## Elastic constant C13 and elastic constant C11 for a set of crystals of the NiAs type

The table below lists the elastic constant C13 and elastic constant C11 of 12 crystals of the NiAs type, calculated with PBEsol in VASP.

| crystal | C13 (GPa) | C11 (GPa) |
|---|---|---|
| MnSe | 21 | 84.63 |
| SrO | 34 | 154.66 |
| AuHg | 65 | 84.33 |
| AlAg | 70 | 136.75 |
| PdSb | 92 | 160.27 |
| NiAs | 113 | 214.63 |
| TiAs | 116 | 176.95 |
| PdS | 125 | 151.96 |
| HfN | 142 | 556.54 |
| NbS | 151 | 279.23 |
| VN | 198 | 557.81 |
| WN | 312 | 600.68 |

In general, the elastic constant C13 tends to be higher where the elastic constant C11 is higher, though not in every case. SrO goes against this trend. Its elastic constant C11 is higher than that of AlAg, 154.66 GPa against 136.75 GPa. Yet its elastic constant C13 is lower, 34 GPa against 70 GPa.